# Crystals that contain copper: minimum optical phonon frequency, bulk modulus, density of states near the Fermi level and volume per atom

Below are 10 crystals that contain copper. The minimum optical phonon frequency, bulk modulus, density of states near the Fermi level and volume per atom shown for them are PBEsol results from the unnamed code.

```
crystal	structure	min. optical phonon at Γ (cm⁻¹)	bulk modulus (GPa)	DOS within 0.2 eV of the Fermi level (states/eV per atom)	volume per atom (Å³)
CuAuSn8	C222	33.36	61.93	0.5	24.104
Cu2HgSnTeSeS2	Cm	35.19	63.94	0.1	23.647
Al5Cu	P2/m	70.41	91.88	0.4	15.240
ScZnCu	Cmcm	86.37	101.97	0.6	15.654
Ga2CuIr	P4/mmm	89.60	173.72	0.4	13.449
TaAlNiCu	P4mm	137.79	181.67	0.7	13.195
CoCu	WC type	124.66	196.80	1.0	10.897
AlCuW	Imma	109.08	218.22	0.3	13.222
Cu2PtRh	P4mm	114.40	220.68	1.2	12.877
TaCuRu2	Heusler	155.34	257.53	1.3	13.960
```

In the table, TaCuRu2 has the highest minimum optical phonon frequency. That value is 155.34 cm⁻¹. At the other end sits CuAuSn8, with 33.36 cm⁻¹. Now compare the minimum optical phonon frequency with the bulk modulus. Crystals whose minimum optical phonon frequency is higher mostly have a higher bulk modulus too. This is a tendency, not a strict rule. Not every pair follows this. For TaAlNiCu, the minimum optical phonon frequency is 137.79 cm⁻¹, above the 109.08 cm⁻¹ of AlCuW. But the bulk modulus of TaAlNiCu is 181.67 GPa, which is lower than the 218.22 GPa of AlCuW.